Computed values for crystals of space group R3 that contain palladium: lattice parameter a, formation energy and density of states near the Fermi level

Here is what I got for 8 crystals of space group R3 that contain palladium. The table lists their lattice parameter a, formation energy and density of states near the Fermi level, all calculated with r2SCAN in VASP 6.6.1.

```
crystal      a (Å)  formation energy (eV/atom)  DOS within 0.2 eV of the Fermi level (states/eV per atom)
Al3Pd4Sn    7.0048                      −0.774                                                       0.19
Al3Pd4Si    6.8909                      −0.829                                                       0.20
Al3Pd4Ge    6.9237                      −0.785                                                       0.20
Al3Pd4Pb    7.0742                      −0.649                                                       0.20
Al3GaPd4    6.8931                      −0.868                                                       0.23
Pd3PtSi4    6.8649                      −0.318                                                       0.32
Co3PdSi4    6.3257                      −0.390                                                       0.41
Co3PdSi3Ge  6.3799                      −0.289                                                       0.42
```

Al3Pd4Pb has the largest lattice parameter a in the table at 7.0742 Å, and Co3PdSi4 has the smallest lattice parameter a at 6.3257 Å. I see a tendency for a larger lattice parameter a to come with a lower density of states near the Fermi level, with a few entries that don't follow it. I'd point to Al3Pd4Pb and Al3Pd4Sn as one exception. The lattice parameter a is 7.0742 Å for Al3Pd4Pb and 7.0048 Å for Al3Pd4Sn, while the density of states near the Fermi level is 0.20 states/eV per atom for Al3Pd4Pb and 0.19 states/eV per atom for Al3Pd4Sn, so the density of states near the Fermi level of Al3Pd4Pb is higher despite its larger lattice parameter a. The lattice parameter a climbs steadily along Al3Pd4Si 6.8909 Å, Al3Pd4Ge 6.9237 Å, Al3Pd4Sn 7.0048 Å, Al3Pd4Pb 7.0742 Å, where the only change is one element moving down the group.